The table lists the maximum shift of a host atom, defect formation energy and outward shift of the neighbours of 9 point defects in crystals that contain aluminium. All values were calculated with SevenNet-l3i5+D3(BJ) in SevenNet 0.13.0.

| crystal | crystal structure | defect | max. shift of a host atom (Å) | defect formation energy (eV) | mean outward shift of neighbours (Å) |
|---|---|---|---|---|---|
| AlIn5N6 | P3m1 | In vacancy (site 2 of 5), cell of 35 atoms | 0.243 | 6.752 | 0.146 |
| Al4SbAs2P | Pm | As-on-P antisite, cell of 32 atoms | 0.084 | 0.249 | 0.077 |
| LaYAl2O6 | R32 | Al-on-La antisite, cell of 40 atoms | 0.497 | 4.776 | −0.497 |
| Al2SbAs | R3m | As vacancy, cell of 27 atoms | 1.495 | 2.855 | −0.494 |
| Al2Ga5InN8 | I-4m2 | Al-on-Ga antisite (site 1 of 2), cell of 32 atoms | 0.053 | −1.821 | −0.053 |
| AlGa2P3 | P3m1 | Al-on-Ga antisite (site 3 of 4), cell of 48 atoms | 0.016 | −0.392 | −0.015 |
| Zn2Al3GaO8 | R-3m | Ga-on-Zn antisite, cell of 28 atoms | 0.031 | 1.209 | 0.004 |
| AlInCu2O4 | P-3m1 | O vacancy (next to 3 Al and 1 Cu), cell of 31 atoms | 0.201 | 5.485 | 0.035 |
| Al2O3 | R-3c | O vacancy, cell of 39 atoms | 0.265 | 8.082 | −0.103 |

Crystals with a larger maximum shift of a host atom mostly have a higher defect formation energy as well. This is a tendency, not a strict rule. The As vacancy in Al2SbAs and the In vacancy in AlIn5N6 do not fit the tendency. The As vacancy in Al2SbAs has a larger maximum shift of a host atom (1.495 Å, against 0.243 Å for the In vacancy in AlIn5N6). Its defect formation energy is lower all the same (2.855 eV, against 6.752 eV). The O vacancy in Al2O3 has the highest defect formation energy here, 8.082 eV. The Al-on-Ga antisite in Al2Ga5InN8 has the lowest, −1.821 eV. Split the table into two groups. The 3 crystals that contain gallium average −0.335 eV in defect formation energy. The rest average 4.700 eV. The defects are neutral. Their energies are for atoms exchanged with the pure elements.